Band gap, density and volume per atom of crystals of two elements

The following table gives calculated band gap, density and volume per atom for 8 crystals of two elements. The calculations used BLYP+D4 and were carried out in VASP 6.6.1. Do not count the mean atomic mass among the computed results. It is fixed by the formula.

```
crystal             band gap (eV)  density (g/cm³)  volume per atom (Å³)  mean atomic mass (u)
NaCl (rock salt)             5.15             2.17                  22.4                 29.22
HfO2 (fluorite)              3.94            10.68                  10.9                 70.16
SiC (wurtzite)               2.83             3.22                  10.3                 20.05
BAs (zinc blende)            1.41             5.23                  13.6                 42.87
CuI (zinc blende)            1.29             5.80                  27.3                 95.22
SnO (P4/nmm)                 0.65             6.15                  18.2                 67.35
HgTe (zinc blende)           0.00             7.52                  36.2                164.09
NbP (I4_1md)                 0.00             6.39                  16.1                 61.94
```

- The table shows a positive tendency between mean atomic mass and density. A higher mean atomic mass mostly comes with a higher density.
- A counterexample: CuI (mean atomic mass 95.22 u, density 5.80 g/cm³) and NbP (mean atomic mass 61.94 u, density 6.39 g/cm³). The mean atomic mass of CuI is higher, yet its density is lower.
- CuI is the less dense of the two even though its atoms are heavier. The reason is that they take up more room: the volume per atom is 27.3 Å³ for CuI against 16.1 Å³ for NbP. Density is mean atomic mass divided by volume per atom, so the extra volume more than cancels the extra mass.
- Of the crystals listed, HfO2 has the highest density (10.68 g/cm³) and NaCl has the lowest density (2.17 g/cm³).